Calculated values of formation energy and lattice parameter b for crystals of space group P2/m that contain sulfur

The table lists 10 crystals of space group P2/m that contain sulfur together with their formation energy and lattice parameter b, calculated with PBE in VASP. Whether each of these crystals can be synthesized is not decided by such calculations, and some are known only as computed structures.

| crystal | formation energy (eV/atom) | b (Å) |
|---|---|---|
| Sc4S3O3 | -2.4064 | 3.358 |
| Li2ScTaS4 | -1.4082 | 3.496 |
| Na2LiSc3S6 | -1.5728 | 3.806 |
| ZrHfNb2S8 | -0.8812 | 3.876 |
| Mg3Sn3Se2S4 | -0.7760 | 4.013 |
| Hg4Te2SeS | 0.0153 | 4.136 |
| MgSnPb4Se4S2 | -0.6230 | 4.251 |
| Pb6Se5S | -0.5637 | 4.372 |
| Pb4Te2SeS | -0.4686 | 4.481 |
| Ta2S5 | -0.6191 | 4.761 |

The highest formation energy in the table belongs to Hg4Te2SeS, with 0.0153 eV/atom, and the lowest to Sc4S3O3, with -2.4064 eV/atom. Crystals with a larger lattice parameter b tend to have a higher formation energy as well. The tendency does not hold for Ta2S5 and Hg4Te2SeS. With a lattice parameter b of 4.761 Å, Ta2S5 exceeds Hg4Te2SeS (4.136 Å), but the formation energy of Ta2S5, -0.6191 eV/atom, is lower than that of Hg4Te2SeS, 0.0153 eV/atom. Averaged over the 3 crystals that contain scandium, the formation energy is -1.7958 eV/atom, compared with -0.5595 eV/atom for the others.